Computed density and mean nearest-neighbour distance of crystals of space group I-4

The density and mean nearest-neighbour distance given here for 16 crystals of space group I-4 were obtained by calculation, using PET-OMAD-S as implemented in UPET. The mean atomic mass in the table is not a result of the calculations. It follows directly from the chemical formula.

```
crystal     density (g/cm³)  mean atomic mass (u)  mean nearest-neighbour distance (Å)
ZnAu2GeTe4              7.3                130.29                               2.6559
Hg2SnSe4                7.2                119.40                               2.5950
ZnCu2GeTe4              6.0                 96.94                               2.5633
ZnAu2SnSe4              7.3                111.74                               2.5027
ZnCdGe2As4              5.5                 77.84                               2.4658
AlGaAu2Se4              7.0                100.82                               2.4612
Si9Pb                   3.6                 46.00                               2.3792
ZnHgSiSe4               6.0                 87.13                               2.3772
Si9Sn                   2.9                 37.15                               2.3739
ZnBeGeSnP4              4.1                 48.70                               2.2531
Ga4As2PN                5.3                 59.21                               2.1537
TaWSi2C4                8.2                 58.63                               1.9377
Zr2HfGeO8               7.2                 46.80                               1.9371
Al2GaInN4               5.2                 36.82                               1.9356
BaCaW2O8                6.3                 56.09                               1.9253
WMoPb2O8                7.7                 68.52                               1.9233
```

Crystals with a larger mean nearest-neighbour distance mostly have a higher mean atomic mass as well, though not in every case. Not every pair follows the trend. Si9Sn, whose mean nearest-neighbour distance is larger than that of WMoPb2O8 (2.3739 Å versus 1.9233 Å), has a mean atomic mass of 37.15 u, which is lower than the 68.52 u found for WMoPb2O8. Although Si9Pb and ZnHgSiSe4 are almost equal in mean nearest-neighbour distance (2.3792 Å against 2.3772 Å), the mean atomic mass of Si9Pb is 46.00 u and that of ZnHgSiSe4 is 87.13 u. ZnAu2GeTe4 has the largest mean nearest-neighbour distance in this set, 2.6559 Å, while WMoPb2O8 has the smallest, 1.9233 Å.